# Volume per atom and band gap of crystals that contain oxygen

The table below lists the volume per atom and band gap of 15 crystals that contain oxygen, as calculated with PBE+rVV10L in VASP.

| crystal | structure | volume per atom (Å³) | band gap (eV) |
|---|---|---|---|
| MgH2O2 | P-3m1 | 8.09 | 4.295 |
| NaGaO2 | P4/mmm | 10.15 | 0.000 |
| Si2CO6 | C2 | 10.47 | 6.071 |
| HfTiO4 | Pc | 10.92 | 2.842 |
| ZrTiO4 | Pc | 11.10 | 2.859 |
| LuNbO4 | P-4m2 | 11.36 | 1.427 |
| Ca2TiRuO6 | I4/m | 11.46 | 0.000 |
| ZrO2 | P2_1/c | 11.91 | 3.583 |
| SrCaHfRuO6 | I-4 | 12.65 | 0.000 |
| HfPbO3 | P4mm | 14.34 | 2.247 |
| Ba3ZrHf2O9 | P4/mmm | 14.81 | 3.273 |
| CrO3 | Ama2 | 15.11 | 1.985 |
| PtTeO | P3m1 | 16.59 | 0.000 |
| HfSiO4 | F-43m | 23.27 | 4.598 |
| K3AuO | Pm-3m | 29.13 | 0.478 |

The table offers no clear connection between the volume per atom of a crystal and its band gap. The volume per atom is largest for K3AuO, at 29.13 Å³, and smallest for MgH2O2, at 8.09 Å³.